Results for crystals of three elements: effective electron mass and effective hole mass

We calculate the effective electron mass and effective hole mass of 16 crystals of three elements with PBEsol in GPAW, and the table below gives the results. A relaxation with PBE provides the crystal structures for these calculations. We add the mean atomic mass from the formula. It is not a result of the calculations.

```
crystal   structure  electron mass (mₑ)  mean atomic mass (u)  hole mass (mₑ)
CaPb2Cl6     I4/mmm                0.74                    74            2.27
HfGeO4         Cmmm                0.32                    53            1.70
GaCuS2        I-42d                0.10                    49            0.28
Pb3SeS2        Cmmm                0.16                   127            0.12
Al4Sb3As      P-43m                0.17                    69            0.16
CsAg3O2       P-3m1                1.36                    81            0.74
Si3SnO8        Immm                0.33                    28            1.37
MnCdS2       Pmn2_1                0.08                    58            0.24
Pb3SeS2        Cmcm                0.15                   127            0.13
ZnSiN2       Pna2_1                0.33                    30            1.16
GaAlSb2      Pmc2_1                0.03                    85            0.08
LiBiO3          R-3                0.36                    53            3.70
HfSiO4         Cmmm                0.50                    45            1.69
Si2N2O       Cmc2_1                0.45                    20            2.26
ZrSn3S8        R-3m                0.47                    59            0.96
LuYO3          P3m1                0.43                    62            0.86
```

CsAg3O2 has the largest effective electron mass in the table, 1.36 mₑ, and GaAlSb2 has the smallest effective electron mass, 0.03 mₑ. Crystals with a larger effective hole mass mostly have a larger effective electron mass as well. HfGeO4 and CsAg3O2 go against this tendency: HfGeO4 has the larger effective hole mass (1.70 mₑ against 0.74 mₑ), yet its effective electron mass is smaller, 0.32 mₑ against 1.36 mₑ. Averaged over the 7 crystals that contain oxygen, the effective electron mass is 0.54 mₑ, against 0.25 mₑ for the remaining crystals.